Computed lattice parameter c, Poisson's ratio, estimated Vickers hardness and transverse speed of sound of crystals with the wurtzite structure

Below are the lattice parameter c, Poisson's ratio, estimated Vickers hardness and transverse speed of sound of 6 crystals with the wurtzite structure, all calculated with PET-OMat-S+D3(BJ) using UPET 0.3.1.

| crystal | c (Å) | Poisson's ratio | estimated Vickers hardness (GPa) | transverse speed of sound (km/s) |
|---|---|---|---|---|
| InSb | 7.5862 | 0.3064 | 2.5 | 1.7 |
| InAs | 7.0915 | 0.2979 | 3.7 | 2.1 |
| InP | 6.8238 | 0.2897 | 4.7 | 2.6 |
| GaN | 5.2054 | 0.2284 | 17.4 | 4.4 |
| AlN | 4.9718 | 0.2393 | 18.7 | 6.1 |
| BN | 4.2018 | 0.1181 | 58.5 | 10.5 |

The transverse speed of sound is highest for BN (10.5 km/s) and lowest for InSb (1.7 km/s). Here the ranking by transverse speed of sound and the ranking by lattice parameter c are exact opposites. Crystals that contain indium (3 of them) average 2.1 km/s in transverse speed of sound, while the others average 7.0 km/s.